Here the calculated formation energy and band gap are shown for 10 crystals that contain magnesium. The values come from PBEsol calculations carried out in Quantum ESPRESSO 7.5. Unlike the other columns, the mean atomic mass needs no calculation, since it is fixed by the formula alone.

| crystal | mean atomic mass (u) | formation energy (eV/atom) | band gap (eV) |
|---|---|---|---|
| MgBe2B2O6 (Pnnm) | 15 | −2.4431 | 6.07 |
| Mg3Pb5O8 (Imm2) | 77 | −1.5507 | 2.14 |
| Mg2Zn3SeS4 (R3m) | 45 | −1.0131 | 1.72 |
| MgCo2S4 (spinel) | 39 | −0.7259 | 0.69 |
| Mg8Hg4Te7Se4S (P3m1) | 93 | −0.6648 | 0.26 |
| Mg2CdAsP (P-4m2) | 53 | −0.3632 | 0.00 |
| MgAu3 (Cu3Au type) | 154 | −0.3988 | 0.00 |
| LiMgPt6 (P4/mmm) | 150 | −0.4718 | 0.00 |
| MgB2 (P6/mmm) | 15 | −0.1332 | 0.00 |
| Mg3Ag5 (C222) | 77 | −0.1979 | 0.00 |

As a general tendency, the band gap and the formation energy move in opposite directions: crystals whose band gap is larger usually have a lower formation energy.